### Computed electron affinity and ionisation energy for films that contain tin

Using PBEsol+D3(BJ) in GPAW, we computed the electron affinity and ionisation energy of 7 films that contain tin. The table summarizes what came out. The structures used here were first relaxed with PBEsol. The tabulated values were then calculated on those fixed structures.

\begin{tabular}{lrrrr}
\hline
crystal & crystal structure & film & electron affinity (eV) & ionisation energy (eV) \\
\hline
SnO2(100) & P4\_2/mnm & 11.9 Å & 6.6 & 8.064 \\
SnSiO4(100) & Pmn2\_1 & 7.4 Å & 5.9 & 6.488 \\
SnSeS(110) & – & 8 Å, S at the surface & 5.1 & 5.815 \\
Cs2SnI6(111) & Fm-3m & 20.0 Å & 5.5 & 5.594 \\
Sn3TeSe3S2(110) & – & 8 Å, Te at the surface & 5.0 & 5.386 \\
Si3SnC4(11-20) & P3m1 & 8.0 Å & 4.7 & 5.024 \\
Ge3Sn(11-20) & P3m1 & 8.3 Å, H-capped & 3.5 & 4.621 \\
\hline
\end{tabular}

The largest electron affinity in the table belongs to SnO2(100), and the smallest electron affinity belongs to Ge3Sn(11-20). Sorting by ionisation energy and by electron affinity gives broadly similar orders, since crystals with a higher ionisation energy tend to have a larger electron affinity. SnSeS(110) and Cs2SnI6(111) go against this tendency. The ionisation energy of SnSeS(110) (5.815 eV) is higher than that of Cs2SnI6(111) (5.594 eV), yet its electron affinity (5.1 eV) is smaller than the electron affinity of Cs2SnI6(111) (5.5 eV).